For 11 elemental crystals, density and volume per atom were calculated with PW91 using GPAW. The results are given below.

\begin{tabular}{lrrr}
\hline
crystal & structure & density (g/cm³) & volume per atom (Å³) \\
\hline
Sn & diamond & 5.4 & 36.410 \\
Pb & I4\_1/amd & 10.4 & 32.932 \\
Sn & I4\_1/amd & 7.0 & 28.273 \\
In & I4/mmm & 7.0 & 27.240 \\
Al & I4\_1/amd & 2.3 & 19.309 \\
Mo & hcp & 9.9 & 16.081 \\
Mo & fcc & 9.9 & 16.023 \\
Pd & bcc & 11.4 & 15.467 \\
Re & hcp & 20.7 & 14.933 \\
C & P6\_3/mmc & 3.5 & 5.696 \\
C & diamond & 3.5 & 5.691 \\
\hline
\end{tabular}

The largest volume per atom in the table belongs to Sn (diamond) (36.410 Å³), the smallest to C (diamond) (5.691 Å³). Density and volume per atom show no consistent connection in these data. The relation used throughout: density = mean atomic mass / volume per atom, times 1.6605 to convert from u/Å³ to g/cm³.